Each of the 10 point defects in crystals that contain zinc in this table comes with its change in volume per atom and distance to the site's neighbours, as calculated with MACE-MPA-0 in MACE 0.3.16.

| crystal | crystal structure | defect | change in volume (%) | mean distance to neighbours (Å) |
|---|---|---|---|---|
| ZnF2 | rutile | 25% Ag, +1.6% biaxial strain in the (001) plane | 4.6 | 2.2368 |
| Zn2Cd4Se5S | P3m1 | Mg-doped, cell of 36 atoms | 0.7 | 2.6291 |
| ZnCu4 | P-6m2 | 4.17% Fe | 0.0 | 2.5975 |
| Zn5CdO6 | P3m1 | N-doped, cell of 36 atoms | −0.3 | 1.9444 |
| ScZnAlO4 | R3m | Si-doped, cell of 28 atoms | −0.3 | 1.7658 |
| TiZnO3 | R-3 | Ga-doped, cell of 40 atoms | −0.7 | 2.0534 |
| Cu2ZnSnSe4 | I-42m | Ni-doped, cell of 32 atoms | −0.8 | 2.3642 |
| Zn4Cd2Te3Se3 | P3m1 | 25% Al | −1.2 | 2.5552 |
| ZnS | wurtzite | 25% Fe | −1.6 | 2.3354 |
| ZnCdHg2Te4 | Pmm2 | 12.5% As | −3.1 | 2.5757 |

ZnF2 with 25% Ag has the largest change in volume per atom in the table, at 4.6 %, and ZnCdHg2Te4 with 12.5% As the smallest, at −3.1 %. Knowing the distance to the site's neighbours of a crystal here tells you little about its change in volume per atom. The distance to the site's neighbours barely differs between ZnCu4 with 4.17% Fe (2.5975 Å) and ZnCdHg2Te4 with 12.5% As (2.5757 Å), but the change in volume per atom clearly does, at 0.0 % and −3.1 %.